Table of minimum direct gaps for crystals of space group C2/m

The 14 crystals of space group C2/m in the table are listed with their minimum direct gaps. These were obtained from calculations with HSE06@PBE in GPAW 26.7.0. The geometries come from an earlier relaxation with PBE. The mean atomic mass requires no calculation beyond the formula.

```
crystal	mean atomic mass (u)	minimum direct gap (eV)
YTaO4	55.64	6.210
Nb2O5	37.97	4.991
CsRbLi4Cl6	38.24	6.436
ZnGa4CdO8	41.76	2.329
Li2AgBr3	60.24	4.137
AlGa6N7	38.81	2.068
Li2AgCl3	38.02	4.780
LaMg2NbO6	37.64	4.843
Ba4TaGaO8	66.28	5.007
Y2Cl3	56.83	1.379
Li2AgF3	29.79	4.107
KHf2BiO6	70.11	4.396
CsRbLi4I6	83.96	4.462
ZrSi3O8	25.29	5.118
```

In the table, CsRbLi4Cl6 has the largest minimum direct gap, at 6.436 eV, and Y2Cl3 has the smallest minimum direct gap, at 1.379 eV. No clear connection between the mean atomic mass and the minimum direct gap can be seen here. Along Li2AgF3 4.107 eV, Li2AgCl3 4.780 eV, Li2AgBr3 4.137 eV, one element is replaced by the next in its group, and the minimum direct gap rises at some steps and falls at others. The mean atomic mass is almost equal for CsRbLi4Cl6 and AlGa6N7, at 38.24 u and 38.81 u. Their minimum direct gap differs clearly: 6.436 eV against 2.068 eV.